We calculated the density and volume per atom of 16 crystals of space group I4/mmm that contain lanthanum. The method was SevenNet-l3i5, and the program was SevenNet.

| crystal | density (g/cm³) | volume per atom (Å³) |
|---|---|---|
| La2SbO2 | 6.2 | 23.16 |
| LaNi2B2C | 6.8 | 11.72 |
| La4Pd3O10 | 7.2 | 13.97 |
| LaNi2P2 | 6.8 | 15.46 |
| Sr2LiLaTi4O12 | 4.9 | 12.04 |
| LaCo2B2 | 6.9 | 13.32 |
| La2MgO4 | 6.3 | 13.81 |
| La | 6.1 | 37.56 |
| La2AsO2 | 6.1 | 21.07 |
| La4Ni3O10 | 7.0 | 12.38 |
| La2CoO4 | 6.8 | 13.89 |
| SrLa2Cu2O6 | 6.5 | 13.64 |
| LaFe2Si2 | 6.3 | 16.29 |
| La2CuO4 | 6.6 | 14.58 |
| La2BiO2 | 7.2 | 23.90 |
| La2NiO4 | 6.9 | 13.73 |

No clear pattern connects the density with the volume per atom in this table. A crystal's density depends only on the mean atomic mass and the volume per atom. Divide the first, in u, by the second, in Å³. Multiplying by 1.6605 gives the density in g/cm³.